For 13 point defects in crystals that contain carbon I have computed the density of states near the Fermi level, substitution energy and change in volume per atom with PBEsol, using VASP 6.6.1. The results are collected in the table below.

```
crystal    crystal structure                      defect  DOS within 0.4 eV of the Fermi level (states/eV per atom)  substitution energy (eV)  change in volume (%)
Ti2Nb2CN3             I4/mmm  Pb-doped, cell of 32 atoms                                                       0.41                       7.6                 3.103
Hf2Ta3C5                R-3m   P-doped, cell of 30 atoms                                                       0.27                       1.1                 2.709
Hf4CN3                 Pm-3m  Sn-doped, cell of 32 atoms                                                       0.30                       6.5                 1.963
HfTiCN                  P4mm   B-doped, cell of 32 atoms                                                       0.24                       2.8                 0.960
ZrTiCN                   R3m   B-doped, cell of 28 atoms                                                       0.29                       1.0                 0.814
Nb2InC              P6_3/mmc   B-doped, cell of 32 atoms                                                       0.42                       0.2                 0.522
Zr3CN2                I4/mmm   O-doped, cell of 30 atoms                                                       0.26                      -1.7                 0.094
ZrWCO                    R3m  Hf-doped, cell of 28 atoms                                                       0.33                      -0.1                -0.058
Zr2CN                   R-3m  Hf-doped, cell of 28 atoms                                                       0.25                      -0.1                -0.293
Ge2SnC                   R3m  Ga-doped, cell of 28 atoms                                                       0.11                       0.0                -0.306
TaNbC2                 P-6m2  Ti-doped, cell of 32 atoms                                                       0.38                      -0.6                -0.487
Zr3HfC4                Pm-3m  Nb-doped, cell of 32 atoms                                                       0.17                       0.6                -0.748
ZrHfCN                  P3m1  Ti-doped, cell of 36 atoms                                                       0.32                       0.6                -0.872
```

The highest density of states near the Fermi level in the table belongs to B-doped Nb2InC and the lowest to Ga-doped Ge2SnC. For these crystals, density of states near the Fermi level and change in volume per atom seem to vary independently of one another. If I take only the 3 crystals that contain niobium, the mean density of states near the Fermi level comes to 0.40 states/eV per atom. The remaining crystals give a mean of 0.25 states/eV per atom.

I treat all defects as neutral, and I give their energies for atoms exchanged with the pure elements.